**The density of states near the Fermi level, change in volume per atom and distance to the site's neighbours of point defects in crystals that contain cobalt compared**

In the table that follows, each of 7 point defects in crystals that contain cobalt is listed with its density of states near the Fermi level, change in volume per atom and distance to the site's neighbours, as calculated in VASP with PBEsol.

| crystal | crystal structure | defect | DOS within 0.4 eV of the Fermi level (states/eV per atom) | change in volume (%) | mean distance to neighbours (Å) |
|---|---|---|---|---|---|
| CoIrSi4 | R-3m | Fe-doped, cell of 24 atoms | 0.38 | -2.5 | 2.3097 |
| Cr2CoO4 | spinel | Ga-doped, cell of 28 atoms | 0.32 | -0.1 | 1.8853 |
| CoNi3Si8 | Pm-3m | Mn-doped, cell of 24 atoms | 0.25 | 0.0 | 2.2955 |
| LiCoAs | P4/nmm | 12.5% Ga | 0.67 | 0.3 | 2.6546 |
| FeCoB2 | Amm2 | Cr-doped, cell of 24 atoms | 0.76 | 0.7 | 2.1396 |
| CoPd | P3m1 | 25% Fe | 0.97 | 0.9 | 2.6398 |
| Fe3Co2Ni | P4/mmm | 8.33% Pt | 0.94 | 1.6 | 2.6598 |

Broadly speaking, the crystals with a larger change in volume per atom are also those with a higher density of states near the Fermi level, though the link is a tendency rather than a rule. A case that runs against it is Mn-doped CoNi3Si8, whose change in volume per atom of 0.0 % exceeds the -2.5 % of Fe-doped CoIrSi4, while its density of states near the Fermi level of 0.25 states/eV per atom is lower than the value for Fe-doped CoIrSi4, 0.38 states/eV per atom. The density of states near the Fermi level is highest for CoPd with 25% Fe, at 0.97 states/eV per atom, and lowest for Mn-doped CoNi3Si8, at 0.25 states/eV per atom.